This table gives calculated values of the linear thermal expansion coefficient at 300 K, lattice parameter c and bulk modulus for 12 crystals of space group Cmmm that contain silicon. The calculations were carried out with PET-OMAD-S in UPET 0.3.1.

\begin{tabular}{lrrr}
\hline
crystal & linear thermal expansion at 300 K (×10⁻⁶/K) & c (Å) & bulk modulus (GPa) \\
\hline
ZrHfCo4Si4 & 8.1 & 5.2260 & 185 \\
ScHfCo4Si4 & 8.1 & 5.2432 & 176 \\
ScZrCo4Si4 & 8.1 & 5.2525 & 173 \\
ZrHfNi4Si4 & 10.2 & 5.2622 & 172 \\
ScHfNi4Si4 & 10.7 & 5.2870 & 162 \\
ScZrNi4Si4 & 10.4 & 5.3022 & 159 \\
Si3SnO8 & 5.1 & 5.6691 & 257 \\
Si2GeSnO8 & 4.9 & 5.7485 & 245 \\
SrCaCu4Si4 & 12.5 & 5.7500 & 88 \\
LaYRu4Si4 & 6.0 & 5.8617 & 138 \\
HfSi2SnO8 & 4.5 & 5.8829 & 244 \\
Si2SnPbO8 & 5.0 & 5.9957 & 218 \\
\hline
\end{tabular}

In this set, SrCaCu4Si4 stands at the top in linear thermal expansion coefficient at 300 K, with 12.5 ×10⁻⁶/K, and HfSi2SnO8 at the bottom, with 4.5 ×10⁻⁶/K. The linear thermal expansion coefficient at 300 K and the bulk modulus tend to move in opposite directions: most crystals with a larger linear thermal expansion coefficient at 300 K have a lower bulk modulus.

Not every pair follows this rule. With 10.2 ×10⁻⁶/K against 6.0 ×10⁻⁶/K, ZrHfNi4Si4 has a larger linear thermal expansion coefficient at 300 K than LaYRu4Si4, but its bulk modulus is higher: 172 GPa compared with 138 GPa. The same kind of departure appears when Si3SnO8 is compared with HfSi2SnO8. At 5.1 ×10⁻⁶/K, the linear thermal expansion coefficient at 300 K of Si3SnO8 is larger than that of HfSi2SnO8, which is 4.5 ×10⁻⁶/K, but the bulk modulus of Si3SnO8, at 257 GPa, is higher than the value of 244 GPa for HfSi2SnO8. Of the crystals listed, 4 contain oxygen. Their mean linear thermal expansion coefficient at 300 K is 4.9 ×10⁻⁶/K, while the mean for all others is 9.3 ×10⁻⁶/K.